Density of states near the Fermi level, surface energy and work function across films with (100) faces

Let me start with what is in the table: 15 films with (100) faces and their density of states near the Fermi level, surface energy and work function, each value from a VASP calculation with PBE.

```
crystal        crystal structure    film  DOS within 0.2 eV of the Fermi level (states/eV per atom)  surface energy (J/m²)  work function (eV)
Ni2Rh3(100)                 C2/m   3.8 Å                                                       1.95                    2.1                 4.8
NbNi2Ge(100)                Pmmn   4.0 Å                                                       1.08                    1.8                 4.5
Fe2CoNi(100)                Imm2   6.2 Å                                                       0.93                    2.1                 4.2
CoCu(100)                   C2/m  16.4 Å                                                       0.90                    1.7                 4.8
LaSi(100)                   Cmcm  11.5 Å                                                       0.88                    1.2                 3.4
Nb3B2(100)                P4/mbm   6.2 Å                                                       0.85                    3.1                 3.9
Ni2Ge(100)                  Pnma  10.3 Å                                                       0.63                    1.2                 4.6
HfTiSi2(100)              Pmn2_1   7.4 Å                                                       0.61                    1.9                 3.8
TiAl4(100)                  C2/m  10.8 Å                                                       0.55                    1.4                 4.4
Ga3Co(100)              P4_2/mnm  15.7 Å                                                       0.51                    1.4                 4.5
Al2NiPt(100)              Pmn2_1   6.2 Å                                                       0.45                    1.6                 4.7
In2Au(100)                P4/nmm   8.9 Å                                                       0.44                    0.5                 4.1
ZnAl2Ni(100)              P2_1/m  18.6 Å                                                       0.39                    1.1                 4.1
MnO2(100)                 rutile   6.7 Å                                                       0.33                    0.9                 6.8
Au9HgSn2(100)                 C2  13.1 Å                                                       0.30                    0.4                 4.6
```

Knowing the work function of one of these crystals wouldn't let us guess its surface energy with any confidence. Nothing in the table has a work function above that of MnO2(100), 6.8 eV, or below that of LaSi(100), 3.4 eV.